Calculated outward shift of the neighbours and maximum shift of a host atom of gallium vacancies

I calculated the outward shift of the neighbours and maximum shift of a host atom of 10 gallium vacancies with MACE-MPA-0 in MACE 0.3.16 and list the results in the table below.

```
crystal,crystal structure,defect,mean outward shift of neighbours (Å),max. shift of a host atom (Å)
BaGa4Se7,Pc,"Ga vacancy (site 1 of 4), cell of 23 atoms",-0.345,0.99
Al3Ga4As7,R3m,"Ga vacancy (site 4 of 4), cell of 41 atoms",-0.249,0.29
GaAl3N4,P-42m,"Ga vacancy, −3% biaxial strain in the (001) plane, cell of 31 atoms",0.133,0.14
AlGa5N6,Cm,"Ga vacancy (site 4 of 5), cell of 23 atoms",0.194,0.22
AlGaIn2P4,P-42m,"Ga vacancy, cell of 31 atoms",-0.096,0.11
Ga2AsP,R3m,"Ga vacancy (next to 1 As and 3 P), cell of 31 atoms",-0.180,0.35
GaMo3,Pm-3n,"Ga vacancy, cell of 31 atoms",-0.049,0.05
AlGaAsP,Pmm2,"Ga vacancy, cell of 31 atoms",-0.222,0.43
Ga2In2Sb3As,Cm,"Ga vacancy (next to 4 Sb), cell of 31 atoms",-0.304,0.40
Al2Ga6AsP7,P3m1,"Ga vacancy (site 5 of 6), cell of 47 atoms",-0.199,0.46
```

In terms of outward shift of the neighbours, the Ga vacancy in AlGa5N6 (0.194 Å) and the Ga vacancy in BaGa4Se7 (-0.345 Å) mark the two ends of the set. I observe a tendency for the outward shift of the neighbours to decrease as the maximum shift of a host atom increases, with some exceptions. Compare the Ga vacancy in AlGa5N6 and the Ga vacancy in AlGaIn2P4. The maximum shift of a host atom of the Ga vacancy in AlGa5N6 is larger (0.22 Å against 0.11 Å), but its outward shift of the neighbours is larger (0.194 Å against -0.096 Å), contrary to the tendency. I find a mean outward shift of the neighbours of -0.231 Å for the 5 crystals that contain arsenic, and of -0.033 Å for all others.